Below are 11 crystals of four elements with their elastic constant C12, elastic constant C33 and elastic constant C13, all calculated with PET-OMat-S using UPET.

```
crystal      structure  C12 (GPa)  C33 (GPa)  C13 (GPa)
Cs2BaZrS4        P-3m1         23      45.65      13.47
CaZnTeSe           R3m         26      59.47      25.26
Cd2Hg6Se3S5       P3m1         38      79.26      31.11
In2AgAuSn2       P-6m2         71      77.11      35.37
BaLa3P3S         P-6m2         74      82.47      16.30
TiMnPb2O6       P4/mmm        108     266.29     104.92
ZrTiTa2Co8        P3m1        122     303.62     108.64
CoNi2Cu2Pt        P3m1        133     305.52     109.19
Al4CoPtRu2      P4/mmm        144     325.98     125.20
LuFe2B2C        I4/mmm        161     380.89      86.77
HfMo2SiO8          I-4        248     381.62     130.64
```

Where the elastic constant C12 is higher, the elastic constant C33 tends to be higher as well. Compare In2AgAuSn2 and Cd2Hg6Se3S5: In2AgAuSn2 has the higher elastic constant C12 (71 GPa, 38 GPa), but the lower elastic constant C33 (77.11 GPa, 79.26 GPa). Calculations of this kind do not show whether all of these crystals can be made, and some exist only on paper.